For this part of the work we calculated the minimum direct gaps of 12 crystals of space group R3, using G0W0@PBE as implemented in VASP 6.6.1, and the results are collected in the table below. Structural relaxation had already been carried out with PBEsol before these values were calculated. The column for mean atomic mass is derived from the formulas alone and required no calculation.

```
crystal    mean atomic mass (u)  minimum direct gap (eV)
Na2TiMoO6                 28.58                      3.3
Sc3BiO6                   43.98                      4.1
MgTiBi2S6                 68.25                      1.9
Na2HfMoO6                 41.64                      3.1
YGa2InO6                  43.92                      4.1
Li2ZrMoO6                 29.70                      4.9
Al2Se3                    58.18                      2.5
Al3InO6                   29.18                      5.9
Li2HfMoO6                 38.43                      5.0
GaIn3O6                   51.02                      2.7
LaScAl2O6                 33.38                      7.1
ScAl2BiO6                 40.39                      4.4
```

The table suggests that a higher mean atomic mass goes, more often than not, with a smaller minimum direct gap. This tendency does not hold everywhere. Li2HfMoO6 has a higher mean atomic mass than Na2TiMoO6 (38.43 u against 28.58 u), yet its minimum direct gap of 5.0 eV is larger than the 3.3 eV of Na2TiMoO6.